For 11 crystals of two elements, the Debye temperature, shear modulus and density given here were calculated with SevenNet-0, using SevenNet.

| crystal | structure | elastic Debye temperature (K) | shear modulus (GPa) | density (g/cm³) |
|---|---|---|---|---|
| TaAg4 | I4/m | 169.31 | 20 | 11.372 |
| Hf2Cu3 | P4/nmm | 209.06 | 28 | 11.399 |
| BeTe | zinc blende | 214.70 | 16 | 4.985 |
| MgSe | zinc blende | 278.10 | 20 | 3.178 |
| Al3Ni | Cu3Au type | 312.19 | 21 | 4.091 |
| NbN | wurtzite | 349.41 | 40 | 6.619 |
| Fe5Ni3 | Cmmm | 351.81 | 46 | 8.258 |
| Co5Cu | P-6m2 | 358.85 | 51 | 9.016 |
| SnO2 | I4_1/amd | 360.72 | 40 | 5.858 |
| MoB2 | P6/mmm | 390.44 | 42 | 7.318 |
| FeCo4 | I4/mmm | 462.24 | 85 | 8.964 |

Where the Debye temperature is higher, the shear modulus is mostly higher as well. For MgSe (Debye temperature 278.10 K, shear modulus 20 GPa) and Hf2Cu3 (Debye temperature 209.06 K, shear modulus 28 GPa), the tendency fails: the higher Debye temperature belongs to MgSe, yet its shear modulus is lower. Likewise, SnO2 has a higher Debye temperature than Fe5Ni3 (360.72 K and 351.81 K), and yet the shear modulus of SnO2, 40 GPa, is lower than that of Fe5Ni3, 46 GPa. At 462.24 K, the Debye temperature of FeCo4 is the highest listed here. The lowest value, 169.31 K, is that of TaAg4.